Calculated ionisation energy and band gap for sheets that contain tellurium

For 9 sheets that contain tellurium, the ionisation energy and band gap given here come from PBE+D3 calculations run in PySCF 2.15.1. Structures used here come from an earlier relaxation with PBE+D3(BJ).

| crystal | form | ionisation energy (eV) | band gap (eV) |
|---|---|---|---|
| BiSbTeSe2 | parallel, Se over Te | 5.3 | 0.580 |
| Sb4Te3Se3 | single layer | 4.8 | 0.553 |
| Ga2TeSe | 2 layers | 4.9 | 0.999 |
| Sb2Te3 | 3 layers | 3.7 | 0.230 |
| GaInTe2 | single layer | 5.4 | 1.492 |
| InTe | single layer | 5.5 | 1.672 |
| Bi2Te3 | single layer | 5.3 | 1.038 |
| BiSbTe3 | 3 layers | 4.8 | 0.369 |
| Sb2Te2Se | 2 layers | 4.8 | 0.421 |

The band gap of InTe, 1.672 eV, is the largest band gap listed, while that of Sb2Te3, 0.230 eV, is the smallest band gap. A larger band gap generally goes with a higher ionisation energy across these crystals.

Compare Ga2TeSe with BiSbTeSe2: the band gap is 0.999 eV against 0.580 eV, while the ionisation energy is 4.9 eV against 5.3 eV, so the ionisation energy of Ga2TeSe is lower despite its larger band gap. Averaged over the 5 crystals that contain antimony, the band gap is 0.431 eV, compared with 1.300 eV for the rest.